The table lists minimum direct gap and ionisation energy for 11 films that contain tellurium, calculated with HSE06 in VASP. Structures were relaxed beforehand with PBEsol.

```
crystal,crystal structure,film,minimum direct gap (eV),ionisation energy (eV)
BaTe3(100),P-42_1m,11.9 Å,1.56,5.41
CaTe(110),rock salt,4.5 Å,2.99,5.24
CdHgTeS(11-20),P3m1,4.4 Å,2.67,6.09
MgHg2Te2S(100),Imm2,8.9 Å,1.38,5.77
ZnTe(110),zinc blende,10.7 Å,2.62,5.65
HgTe(11-20),wurtzite,6.9 Å,1.80,5.57
Ge3TeSeS(11-20),P3m1,5.9 Å,0.95,4.87
ZnCdTeSe(11-20),R3m,6.4 Å,2.47,5.94
InTe(101),I4/mcm,8.1 Å,0.98,4.46
Al2TeC(11-20),R3m,9.1 Å,1.26,4.84
TeO2(001),P4_32_12,11.2 Å,4.21,6.82
```

A larger minimum direct gap tends to go with a higher ionisation energy in this set. Counterexample: CaTe(110), minimum direct gap 2.99 eV, ionisation energy 5.24 eV, against MgHg2Te2S(100), minimum direct gap 1.38 eV, ionisation energy 5.77 eV. The minimum direct gap is larger for CaTe(110), the ionisation energy lower. Of all entries, TeO2(001) reaches the largest minimum direct gap (4.21 eV), while Ge3TeSeS(11-20) has the smallest (0.95 eV).